This table collects calculated density, volume per atom and band gap for 10 crystals that contain rubidium, obtained with MS2 in VASP. The column for mean atomic mass follows from the formula of each crystal and does not depend on the calculations.

| crystal | mean atomic mass (u) | density (g/cm³) | volume per atom (Å³) | band gap (eV) |
|---|---|---|---|---|
| RbNdMgHg (F-43m) | 114 | 5.50 | 34.3 | 0.0 |
| Rb2PtC2 (P-3m1) | 78 | 4.90 | 26.4 | 1.1 |
| RbI (CsCl type) | 106 | 4.05 | 43.5 | 4.2 |
| Rb2CdI2Cl2 (I4/mmm) | 87 | 3.92 | 36.8 | 2.8 |
| RbF (rock salt) | 52 | 3.83 | 22.7 | 6.1 |
| RbBr (rock salt) | 83 | 3.29 | 41.8 | 4.9 |
| Rb2CdCl4 (I4/mmm) | 61 | 3.17 | 31.8 | 3.7 |
| CsRbNa2Be2F8 (P3) | 31 | 3.01 | 17.1 | 6.8 |
| RbNaBeF4 (P6_3) | 28 | 2.81 | 16.3 | 6.7 |
| RbKCl2 (P4/mmm) | 49 | 2.38 | 34.0 | 5.6 |

Among these crystals, the volume per atom is largest for RbI (43.5 Å³) and smallest for RbNaBeF4 (16.3 Å³). Crystals with a larger volume per atom mostly have a higher mean atomic mass as well.

An exception is RbBr, whose volume per atom of 41.8 Å³ is larger than that of RbNdMgHg (34.3 Å³), while its mean atomic mass, 83 u, is lower than that of RbNdMgHg, 114 u. RbKCl2 and Rb2PtC2 form another exception: RbKCl2 has the larger volume per atom (34.0 Å³ against 26.4 Å³), but its mean atomic mass of 49 u is lower than the 78 u of Rb2PtC2.